### Calculated gap between filled and empty levels and maximum atomic spin moment of fluorine-doped crystals that contain oxygen

The following table gathers calculated values of the gap between filled and empty levels and maximum atomic spin moment for 6 fluorine-doped crystals that contain oxygen. All of them come from HSE06@PBE calculations carried out in GPAW 26.7.0. Before these calculations, all structures were relaxed with PBE.

```
crystal     crystal structure                     defect  gap between filled and empty levels (eV)  max. spin moment of an atom (μB)
MgZnW2O8                   P2  F-doped, cell of 24 atoms                                     1.410                             0.612
YTaO4                    P2/c  F-doped, cell of 24 atoms                                     1.028                             0.528
Li2PdO2                  Immm  F-doped, cell of 45 atoms                                     1.109                             0.295
Mg2Se3C2O3                 C2  F-doped, cell of 30 atoms                                     1.964                             0.267
Al2P3H3O9              P6_3/m  F-doped, cell of 34 atoms                                     2.887                             0.256
Y2SiGeO7                   Cm  F-doped, cell of 33 atoms                                     1.425                             0.161
```

The maximum atomic spin moment spans a range from 0.161 μB for F-doped Y2SiGeO7 to 0.612 μB for F-doped MgZnW2O8. The maximum atomic spin moment and the gap between filled and empty levels broadly run against each other: where the maximum atomic spin moment is larger, the gap between filled and empty levels is usually smaller. Compare F-doped MgZnW2O8 with F-doped YTaO4. Although F-doped MgZnW2O8 has the larger maximum atomic spin moment (0.612 μB versus 0.528 μB), its gap between filled and empty levels of 1.410 eV is larger than that of F-doped YTaO4, which is 1.028 eV.